# Results for crystals that contain strontium: effective hole mass, volume per atom and band gap

For 10 crystals that contain strontium, effective hole mass, volume per atom and band gap were calculated with r2SCAN+rVV10 in VASP. The table sums up what came out.

```
crystal  structure  hole mass (mₑ)  volume per atom (Å³)  band gap (eV)
SrMgTe2     P4/mmm            0.29                32.352          0.477
SrSnBr4     P4/nmm            1.05                31.183          2.848
SrMgSe2     P4/mmm            0.37                26.097          1.544
SrSnS3      P6_3mc            0.65                25.363          0.442
SrMgS2      P4/mmm            0.48                23.052          2.251
SrPbO2      Pmc2_1            0.39                17.518          1.677
Sr3PbO4       I4mm            0.43                16.994          2.591
SrSnO3      P6_3mc            1.88                16.006          3.010
SrMgO2      P4/mmm            1.05                13.904          2.527
SrHfO3      P4/mbm            1.22                13.529          4.272
```

Of all the crystals listed, SrHfO3 has the largest band gap (4.272 eV) and SrSnS3 the smallest (0.442 eV). In most cases a larger band gap goes along with a larger effective hole mass. SrPbO2 goes against this: its band gap is larger than that of SrSnS3 (1.677 eV against 0.442 eV), yet its effective hole mass is smaller (0.39 mₑ against 0.65 mₑ).